Fermi velocity and net spin moment per atom for a set of crystals of two elements

The Fermi velocity and net spin moment per atom in the following table were computed in SIESTA with LDA, for 16 crystals of two elements. The relaxation of the structures was done separately, with PBEsol, before these calculations.

```
crystal	structure	mean Fermi velocity (×10⁵ m/s)	net moment per atom (μB)
CoAg	P3m1	4.44	0.81
CoNi	R-3m	3.40	1.10
FeNi	R-3m	3.39	1.52
Fe3Sn	Fm-3m	3.25	1.52
CoRh	WC type	3.06	1.08
CrFe3	R-3m	3.06	1.35
CoAg	R-3m	3.00	0.81
Fe2Si	I4/mmm	2.82	0.74
NiPd	CsCl type	2.66	0.35
Fe2Ni	CdI2 type	2.46	1.86
Ni3Pd	Cmmm	2.39	0.57
NiCu	C2/m	2.27	0.08
VCo3	I4/mmm	2.16	0.38
MnNi3	Cu3Au type	2.06	1.07
VSe	rock salt	2.00	1.35
Fe3Ni	Fm-3m	1.97	2.09
```

The smallest net spin moment per atom belongs to NiCu, at 0.08 μB. The largest belongs to Fe3Ni, at 2.09 μB. I don't see a clear connection between the Fermi velocity and the net spin moment per atom in these results. If you separate the 6 crystals that contain iron from the others, the mean net spin moment per atom comes to 1.51 μB for them and 0.76 μB for the rest.